## Crystals of space group P3m1: density of states near the Fermi level and elastic constant C13

For 12 crystals of space group P3m1, I calculated density of states near the Fermi level and elastic constant C13 with PBEsol in VASP 6.6.1, and the table collects them.

```
crystal      DOS within 0.2 eV of the Fermi level (states/eV per atom)  C13 (GPa)
VMoC                                                               0.5     150.29
Co2NiMo2Si4                                                        0.5     149.74
Si5Pb                                                              0.2      41.06
GaIn2SbP2                                                          0.1      32.39
HfNbW2N4                                                           0.5     217.01
HfWSi                                                              0.5     149.87
Al4PN3                                                             0.1      97.95
Al2GaPN2                                                           0.1      82.11
ZnGeAsP                                                            0.1      26.85
TaNbSi                                                             0.5     154.27
In3SbPN                                                            0.2      42.75
Si2Pb                                                              0.1      30.05
```

- Crystals with a higher density of states near the Fermi level mostly have a higher elastic constant C13 as well, though not in every case.
- Si5Pb goes against this: its density of states near the Fermi level is higher than that of Al4PN3 (0.2 states/eV per atom against 0.1 states/eV per atom), yet its elastic constant C13 is lower, 41.06 GPa against 97.95 GPa.
- Averaged over the 5 crystals that contain phosphorus, the elastic constant C13 is 56.41 GPa, compared with 127.47 GPa for the rest.
- HfNbW2N4 has the highest elastic constant C13 here (217.01 GPa), and ZnGeAsP the lowest (26.85 GPa).